### Computed density, formation energy and mean nearest-neighbour distance for a set of crystals that contain indium

What follows is a table of density, formation energy and mean nearest-neighbour distance for 10 crystals that contain indium, computed with VASP 6.6.1 at the r2SCAN level. The mean atomic mass in the table is not a result of the calculations but follows directly from the chemical formula.

```
crystal      structure  density (g/cm³)  mean atomic mass (u)  formation energy (eV/atom)  mean nearest-neighbour distance (Å)
ScAlInN3         P-3m1            5.860                  38.1                     −1.1046                                2.180
Al3Ga2InAs6       P31m            4.588                  65.4                     −0.5205                                2.469
NaInSe2          I-42d            4.046                  73.9                     −1.0034                                2.666
Ga3InSb2P2         R3m            5.056                  78.7                     −0.2916                                2.475
InCu         CsCl type            8.700                  89.2                      0.1352                                2.807
LaInO           P4/nmm            6.256                  89.9                     −2.3286                                2.634
AlIn6Sb2As5         Cm            5.398                  95.3                     −0.3528                                2.626
In5SbAs4           R3m            5.547                  99.6                     −0.3463                                2.660
In6Se             R-3m            5.372                 109.7                     −0.0777                                2.681
InCuAgAu          Pmm2           11.662                 120.8                     −0.0066                                2.799
```

As a rule, though not without exceptions, the crystals whose formation energy is higher are also those whose mean nearest-neighbour distance is larger. Set against NaInSe2, Ga3InSb2P2 breaks the pattern: with −0.2916 eV/atom its formation energy is higher than the −1.0034 eV/atom of NaInSe2, but with 2.475 Å its mean nearest-neighbour distance is smaller than the 2.666 Å of NaInSe2.

In addition, the data set shows Al3Ga2InAs6 with a higher formation energy than LaInO (−0.5205 eV/atom and −2.3286 eV/atom, respectively), and Al3Ga2InAs6 still ends up with a smaller mean nearest-neighbour distance, 2.469 Å as opposed to 2.634 Å. Of all entries, InCu has the highest formation energy, at 0.1352 eV/atom, while LaInO has the lowest formation energy, at −2.3286 eV/atom.